Table of density, mean nearest-neighbour distance and maximum zone-centre phonon frequency without LO shift for crystals that contain hydrogen

For 11 crystals that contain hydrogen, the table gives the density, mean nearest-neighbour distance and maximum zone-centre phonon frequency without LO shift. The values come from calculations with LDA, carried out in CP2K.

| crystal | structure | density (g/cm³) | mean nearest-neighbour distance (Å) | max. phonon at Γ, no LO shift (cm⁻¹) |
|---|---|---|---|---|
| GaIn3H12 | R-3m | 2.9 | 1.83 | 1675 |
| SiH | P-3m1 | 1.6 | 1.49 | 2176 |
| KCuH3 | cubic perovskite | 3.7 | 1.95 | 1063 |
| CaScSiH | P-6m2 | 2.6 | 2.33 | 1197 |
| YHSe | P-6m2 | 6.0 | 2.41 | 1137 |
| Zn2PH | P-6m2 | 4.4 | 2.26 | 645 |
| Si3H | P-3m1 | 2.1 | 1.91 | 2165 |
| Ni2HN | P-4m2 | 7.1 | 1.71 | 1510 |
| ZrH | P4_2/mmc | 6.2 | 2.01 | 1374 |
| VH | rock salt | 6.0 | 1.93 | 1069 |
| TiH2 | fluorite | 4.1 | 1.88 | 1344 |

- Among these crystals, SiH reaches the highest maximum zone-centre phonon frequency without LO shift. The crystal with the lowest maximum zone-centre phonon frequency without LO shift is Zn2PH.
- The mean nearest-neighbour distance and the maximum zone-centre phonon frequency without LO shift broadly run in opposite directions.
- The tendency does not hold for CaScSiH and KCuH3. Although the mean nearest-neighbour distance is larger for CaScSiH, at 2.33 Å compared with 1.95 Å, its maximum zone-centre phonon frequency without LO shift of 1197 cm⁻¹ is higher than the 1063 cm⁻¹ of KCuH3.
- A further exception appears when YHSe is compared with Zn2PH. Here YHSe shows the larger mean nearest-neighbour distance (2.41 Å against 2.26 Å). Yet its maximum zone-centre phonon frequency without LO shift of 1137 cm⁻¹ is higher than the 645 cm⁻¹ found for Zn2PH.